Crystals that contain nickel: density of states near the Fermi level, formation energy and mean nearest-neighbour distance

We used GPAW with PBE to calculate the density of states near the Fermi level, formation energy and mean nearest-neighbour distance of 7 crystals that contain nickel. The table shows what came out.

```
crystal	structure	DOS within 0.2 eV of the Fermi level (states/eV per atom)	formation energy (eV/atom)	mean nearest-neighbour distance (Å)
MnFeNiPt	Pmmm	1.1	-0.1222	2.63
AlNi	R-3m	0.4	-0.4145	2.51
Ni2SiGe	Pmm2	0.3	-0.3043	2.37
Ni2Ru2SiGe	P-6m2	0.8	-0.2669	2.43
NiRu5	P-6m2	1.0	0.0429	2.61
CoNi2Ru	F-43m	1.4	0.2237	2.50
AlGaNi2	P4/mmm	0.4	-0.5068	2.52
```

The highest formation energy we found belongs to CoNi2Ru, at 0.2237 eV/atom. The lowest belongs to AlGaNi2, at -0.5068 eV/atom. Most of the time, the crystals whose formation energy is higher are also the ones whose density of states near the Fermi level is higher. Ni2SiGe and AlGaNi2 depart from this pattern. The formation energy is higher for Ni2SiGe (-0.3043 eV/atom) than for AlGaNi2 (-0.5068 eV/atom), yet the density of states near the Fermi level of Ni2SiGe, at 0.3 states/eV per atom, is lower than the 0.4 states/eV per atom found for AlGaNi2.